Results for germanium-doped crystals that contain oxygen: change in volume per atom and substitution energy

This table contains calculated values of change in volume per atom and substitution energy for 12 germanium-doped crystals that contain oxygen. The calculations used MACE-MPA-0 and were carried out in MACE.

```
crystal    crystal structure                      defect  change in volume (%)  substitution energy (eV)
SnSiO4               P-42_1m  Ge-doped, cell of 24 atoms                 −3.06                      −0.1
Al4Bi2O9                Pbam  Ge-doped, cell of 30 atoms                 −1.16                       0.4
Sc2GaInO6                 R3  Ge-doped, cell of 40 atoms                 −1.89                       0.4
AlBiO3                   R3c  Ge-doped, cell of 40 atoms                  0.01                       0.5
GaInO3                  C2/m  Ge-doped, cell of 30 atoms                  0.23                       0.9
Al3GaO6                  R-3  Ge-doped, cell of 40 atoms                  0.15                       1.6
Zn2SiSnO6             P2_1/c  Ge-doped, cell of 40 atoms                  1.50                       2.8
In2Si2O7               Fd-3m  Ge-doped, cell of 44 atoms                  1.32                       2.9
Si3SnO8                 C2/m  Ge-doped, cell of 36 atoms                  1.50                       2.9
SiO2                P4_2/mnm  Ge-doped, cell of 24 atoms                  2.27                       3.1
TiP2O7                  Pa-3  Ge-doped, cell of 40 atoms                  1.57                       3.2
LaTaSi2O8              I-4m2  Ge-doped, cell of 36 atoms                  1.13                       3.2
```

In general, where the change in volume per atom is larger, the substitution energy is higher too. The tendency does not hold for Ge-doped Zn2SiSnO6 compared with Ge-doped LaTaSi2O8. Although the change in volume per atom of Ge-doped Zn2SiSnO6 is larger (1.50 % against 1.13 %), its substitution energy, 2.8 eV, is lower than the 3.2 eV of Ge-doped LaTaSi2O8. Mean substitution energy: 0.8 eV for the 3 crystals that contain aluminium, 2.1 eV for the remaining crystals.

All defects are treated as neutral, with energies given for exchange of atoms with the pure elements.